Computed density of states near the Fermi level and work function of films that contain niobium

GPAW calculations at the LDA level provide the density of states near the Fermi level and work function listed here for 12 films that contain niobium. Structures used here come from an earlier relaxation with PBE.

```
crystal,crystal structure,film,DOS within 0.2 eV of the Fermi level (states/eV per atom),work function (eV)
NbW3C4(100),Imm2,7.4 Å,0.6,4.7
HfNbC2(110),P4/mmm,9.1 Å,0.2,3.9
NbGe2(0001),P6_222,4.5 Å,0.7,4.6
Ta2NbC3(010),Immm,6.7 Å,0.4,4.0
NbC(001),rock salt,13.4 Å,0.3,4.1
Nb2Mo3(100),–,"13 Å, Mo at the surface",0.8,4.3
Nb2ReMo2(100),–,"13 Å, Re at the surface",0.7,4.8
NbSi2(0001),P6_422,11.0 Å,0.8,4.3
TaNb3(110),Fm-3m,11.7 Å,1.4,4.8
TaNbN2(010),–,"12 Å, N at the surface",0.4,4.2
Ti2NbN3(010),Immm,8.6 Å,0.5,3.3
Nb2Se3(010),P2_1/m,3.4 Å,1.1,4.9
```

Density of states near the Fermi level ranges from 0.2 states/eV per atom for HfNbC2(110) to 1.4 states/eV per atom for TaNb3(110). Where the work function is larger, the density of states near the Fermi level tends to be higher too. Against the tendency, NbC(001) has a larger work function than Ti2NbN3(010) (4.1 eV against 3.3 eV) and still a density of states near the Fermi level that is lower, 0.3 states/eV per atom against 0.5 states/eV per atom. The comparison of NbW3C4(100) with Nb2Mo3(100) gives one more exception. Here NbW3C4(100) shows the larger work function, 4.7 eV against 4.3 eV, whereas its density of states near the Fermi level of 0.6 states/eV per atom is lower than the value of 0.8 states/eV per atom for Nb2Mo3(100). Of the crystals in the table, 4 contain carbon. Their mean density of states near the Fermi level is 0.4 states/eV per atom, while the remaining ones average 0.8 states/eV per atom.